## Calculated values of density, formation energy and volume per atom for crystals of space group Cmmm

The table below lists 10 crystals of space group Cmmm together with their density, formation energy and volume per atom, all of which were calculated with PBEsol in Quantum ESPRESSO.

\begin{tabular}{lrrr}
\hline
crystal & density (g/cm³) & formation energy (eV/atom) & volume per atom (Å³) \\
\hline
Hf3TiSi4 & 8.034 & -0.5611 & 18.0 \\
WMoO5 & 4.850 & -1.8962 & 17.6 \\
Ag3Rh & 11.242 & 0.1752 & 15.8 \\
ReW2O9 & 6.493 & -2.0093 & 14.9 \\
Al6CuPt3Ir2 & 12.028 & -0.8165 & 13.7 \\
Al8Ni5Cu2Ir & 7.023 & -0.5769 & 12.2 \\
Fe2CoPd & 9.492 & 0.0543 & 12.1 \\
Cu3Rh & 10.168 & 0.0402 & 12.0 \\
VInO4 & 5.688 & -1.9469 & 11.2 \\
NbV3O8 & 5.079 & -2.5331 & 10.2 \\
\hline
\end{tabular}

On the whole, the density and the formation energy rise together: where the density is higher, the formation energy is mostly higher too, with some exceptions. Compare Al6CuPt3Ir2 with Fe2CoPd: Al6CuPt3Ir2 has the higher density, 12.028 g/cm³ against 9.492 g/cm³, while its formation energy of −0.8165 eV/atom is lower than the 0.0543 eV/atom of Fe2CoPd.

A further exception is ReW2O9: its density of 6.493 g/cm³ is higher than the 4.850 g/cm³ of WMoO5, yet its formation energy, −2.0093 eV/atom, is lower than that of WMoO5, −1.8962 eV/atom. If we separate out the 4 crystals that contain oxygen, their mean density is 5.527 g/cm³, while the others average 9.665 g/cm³. Of all the crystals in the table, Al6CuPt3Ir2 has the highest density, at 12.028 g/cm³, whereas WMoO5 has the lowest density, at 4.850 g/cm³.